Minimum direct gap and mean nearest-neighbour distance of films with (0001) faces that contain oxygen: calculated values

The table lists the minimum direct gap and mean nearest-neighbour distance of 13 films with (0001) faces that contain oxygen, as calculated with PBE in Quantum ESPRESSO 7.5.

```
crystal	crystal structure	film	minimum direct gap (eV)	mean nearest-neighbour distance (Å)
LiTaO3(0001)	R-3	14.5 Å	4.548	1.953
SiO2(0001)	P3_221	5.5 Å	3.491	1.581
Ga3InO6(0001)	–	9 Å, In at the surface	1.750	1.934
Cu3AgO2(0001)	R-3m	12.3 Å	0.900	1.924
ZnSnO3(0001)	R-3	14.3 Å	1.741	2.016
AlGaO3(0001)	R-3	4.5 Å	2.721	1.822
Sc2O3(0001)	R-3c	7.2 Å	4.930	2.036
GeO2(0001)	P3_221	5.8 Å	2.069	1.712
In2O3(0001)	R-3c	7.4 Å	1.549	2.089
MgSiO3(0001)	R-3	13.7 Å	4.133	1.823
ScInO3(0001)	R-3	14.5 Å	2.797	2.079
Mg2TiSnO6(0001)	–	9 Å, Sn at the surface	2.062	1.910
Al2O3(0001)	R-3c	17.5 Å	4.767	1.842
```

Of all entries, Sc2O3(0001) has the largest minimum direct gap, at 4.930 eV, while Cu3AgO2(0001) has the smallest, at 0.900 eV. No clear relation between the mean nearest-neighbour distance and the minimum direct gap is seen in this table. The mean nearest-neighbour distance of AlGaO3(0001), 1.822 Å, is close to that of Al2O3(0001), 1.842 Å. The minimum direct gap, however, is 2.721 eV for AlGaO3(0001) and 4.767 eV for Al2O3(0001).